**Calculated mean nearest-neighbour distance, elastic constant C44 and elastic constant C11 of crystals of space group P4mm**

For 14 crystals of space group P4mm, this entry gives mean nearest-neighbour distance, elastic constant C44 and elastic constant C11 as obtained from MACE-MPA-0 calculations in MACE.

```
crystal      mean nearest-neighbour distance (Å)  C44 (GPa)  C11 (GPa)
TiTaNbIr9                                 2.7582     222.50     581.74
Fe2Co3Ni3                                 2.5092     119.02     232.05
W2Si3Ge                                   2.6069     164.12     478.92
Ta5Co11                                   2.5798     106.56     278.10
CdCoNiGe                                  2.5321      60.54     190.94
Fe2Pd3Pt3                                 2.7528     116.10     288.57
FeCu3Sb2                                  2.6109      33.44     110.24
SmYAu2Bi4                                 3.1632      16.78      72.06
BaYCuRuO5                                 2.1234      28.77     252.53
Ti3Ta2CuRh4                               2.7092      70.56     280.88
Al2CoAg                                   2.4960      78.35     112.51
MnNi3Pt3Ru                                2.5961     121.47     325.07
TiNbVCo9                                  2.5063     138.73     302.47
AlCoRuSn                                  2.6210      81.56     279.59
```

No clear relation between elastic constant C11 and mean nearest-neighbour distance appears in this table. In this set the mean nearest-neighbour distance is largest for SmYAu2Bi4 (3.1632 Å) and smallest for BaYCuRuO5 (2.1234 Å).